For 10 films with (010) faces, the table gives the electron affinity, ionisation energy and band gap as calculated with PBEsol. The calculations were run in Quantum ESPRESSO.

```
crystal       crystal structure              film  electron affinity (eV)  ionisation energy (eV)  band gap (eV)
LiInF4(010)                Pbcn             5.9 Å                    4.59                    9.24          4.643
MgV2O6(010)                C2/m             5.2 Å                    5.06                    7.67          2.609
AlGa2N3(010)               Imm2            14.2 Å                    3.82                    5.94          2.117
AlBN2(010)               Pmc2_1            10.0 Å                    3.29                    5.30          2.006
Ga2AsP(010)                  Cm             5.9 Å                    4.59                    5.49          0.897
NbNO(010)                P2_1/c            10.0 Å                    2.31                    3.13          0.822
Si5Ge(010)                 Imm2  17.4 Å, H-capped                    3.80                    4.51          0.713
SiSn(010)                  Amm2  16.9 Å, H-capped                    3.74                    4.43          0.694
Al2BAs3(010)               Imm2            22.8 Å                    4.11                    4.62          0.504
Si3Ge(010)                 Imm2  19.2 Å, H-capped                    3.91                    4.34          0.423
```

As a rule, a higher ionisation energy goes with a larger electron affinity in this table, with some exceptions. This does not hold for AlBN2(010) and Si3Ge(010). Although AlBN2(010) has a higher ionisation energy, 5.30 eV against 4.34 eV, its electron affinity of 3.29 eV is smaller than the 3.91 eV of Si3Ge(010). A further case is AlGa2N3(010) compared with Al2BAs3(010). Their ionisation energy values are 5.94 eV and 4.62 eV, so the higher ionisation energy belongs to AlGa2N3(010), while their electron affinity values are 3.82 eV and 4.11 eV, which means the electron affinity of AlGa2N3(010) is smaller. On average, the electron affinity is 3.14 eV for the 3 crystals that contain nitrogen and 4.26 eV for the remaining ones. The smallest electron affinity belongs to NbNO(010), at 2.31 eV. The largest belongs to MgV2O6(010), at 5.06 eV.